The table holds bulk modulus, formation energy and Poisson's ratio for 6 crystals of space group P2/c. The values come from PET-MAD-S 1.6 calculations run in UPET.

```
crystal    bulk modulus (GPa)  formation energy (eV/atom)  Poisson's ratio
Mg3SbAs                 49.29                      -0.617           0.3320
CaCuAuSn2               66.92                      -0.405           0.3567
CsSbSe2                 11.74                      -0.828           0.3474
AuPdSn8                 54.53                      -0.058           0.3457
LaSiGe                  63.79                      -0.712           0.3600
KSbSe2                  15.65                      -0.830           0.3216
```

The highest formation energy in the table belongs to AuPdSn8 (-0.058 eV/atom), the lowest to KSbSe2 (-0.830 eV/atom). Crystals with a higher formation energy mostly have a higher bulk modulus as well. An exception: Mg3SbAs, with formation energy -0.617 eV/atom, has a bulk modulus of 49.29 GPa, while LaSiGe, with formation energy -0.712 eV/atom, has 63.79 GPa. So Mg3SbAs has the higher formation energy, but its bulk modulus is lower. Mean formation energy: -0.758 eV/atom for the 3 crystals that contain antimony, -0.392 eV/atom for the rest.